# Crystals that contain lanthanum: densities of states near the Fermi level

The table below lists the densities of states near the Fermi level of 14 crystals that contain lanthanum, which we calculate with SCAN in VASP 6.6.1. We take the structures from an earlier relaxation with r2SCAN. The column for mean atomic mass comes from the formula alone.

```
crystal    structure  mean atomic mass (u)  DOS within 0.2 eV of the Fermi level (states/eV per atom)
LaAg2         P6/mmm                 118.2                                                      0.751
LaPd            Cmcm                 122.7                                                      0.725
LaAu2           Imma                 177.6                                                      0.719
LaIn2           Imma                 122.8                                                      0.704
La2InNi2      P4/mbm                 102.0                                                      0.665
LaIrP         I4_1md                 120.7                                                      0.623
LaNi2Si         R-3m                  71.1                                                      0.593
LaGe2         I4/mmm                  94.7                                                      0.418
LaSi2         I4/mmm                  65.0                                                      0.374
LaC2          I4/mmm                  54.3                                                      0.322
LaRhGe3         I4mm                  91.9                                                      0.318
La2TiRuO6     P4/mmm                  52.3                                                      0.257
NaLaPb2O6     P4/mmm                  67.2                                                      0.186
La2CuO4       I4/mmm                  57.9                                                      0.106
```

The density of states near the Fermi level ranges from 0.106 states/eV per atom for La2CuO4 to 0.751 states/eV per atom for LaAg2. In most cases, a higher mean atomic mass goes together with a higher density of states near the Fermi level. One departure is seen for LaIn2, whose mean atomic mass of 122.8 u is higher than the 118.2 u of LaAg2, while its density of states near the Fermi level of 0.704 states/eV per atom is lower than the 0.751 states/eV per atom of LaAg2. The tendency also fails for NaLaPb2O6 and LaC2. NaLaPb2O6 reaches a higher mean atomic mass than LaC2, 67.2 u against 54.3 u, and still ends up with a lower density of states near the Fermi level: 0.186 states/eV per atom compared with 0.322 states/eV per atom. The series LaC2 0.322 states/eV per atom, LaSi2 0.374 states/eV per atom, LaGe2 0.418 states/eV per atom replaces one element by the next one down its group, and the density of states near the Fermi level grows each time. The 3 crystals that contain oxygen have a mean density of states near the Fermi level of 0.183 states/eV per atom, the others one of 0.565 states/eV per atom.